This table summarises the density of states near the Fermi level and work function of 10 films with (110) faces. Each value comes from an RPBE calculation run in VASP 6.6.1. These calculations start from structures that had already been relaxed with PBEsol.

```
crystal          crystal structure                    film  DOS within 0.2 eV of the Fermi level (states/eV per atom)  work function (eV)
ZrTiS2(110)                   P4mm                   9.8 Å                                                        0.7                3.07
ScAl(110)                CsCl type                  21.3 Å                                                        0.5                3.57
LiMgGa4Ir2(110)                  –  8 Å, Mg at the surface                                                        0.5                3.73
ScVAl2(110)                   Pmmm                   4.6 Å                                                        0.9                3.75
GaBi(110)              zinc blende                   6.7 Å                                                        0.2                4.04
CoCu3(110)                  P4/mmm                   7.0 Å                                                        0.7                4.32
FeNi(110)                   P4/mmm                   7.0 Å                                                        1.0                4.45
Al2CoRu(110)                P4/mmm                  10.3 Å                                                        0.8                4.66
Al2CoIr(110)               Heusler                   4.1 Å                                                        1.1                4.70
CoNiPd2(110)                  Pmm2                  10.6 Å                                                        1.2                4.82
```

- The highest density of states near the Fermi level in the table belongs to CoNiPd2(110), at 1.2 states/eV per atom, and the lowest to GaBi(110), at 0.2 states/eV per atom.
- On the whole, the density of states near the Fermi level tends to rise with the work function.
- For GaBi(110) and ZrTiS2(110) the pattern is reversed: GaBi(110) has the larger work function (4.04 eV vs 3.07 eV) but the lower density of states near the Fermi level (0.2 states/eV per atom vs 0.7 states/eV per atom).
- CoCu3(110) and ScVAl2(110) provide a further counter-example. The work function is larger for CoCu3(110) than for ScVAl2(110), at 4.32 eV and 3.75 eV respectively, whereas the density of states near the Fermi level of CoCu3(110) (0.7 states/eV per atom) is lower than that of ScVAl2(110) (0.9 states/eV per atom).
- The 4 crystals that contain cobalt have a mean density of states near the Fermi level of 0.9 states/eV per atom, compared with 0.6 states/eV per atom for the rest.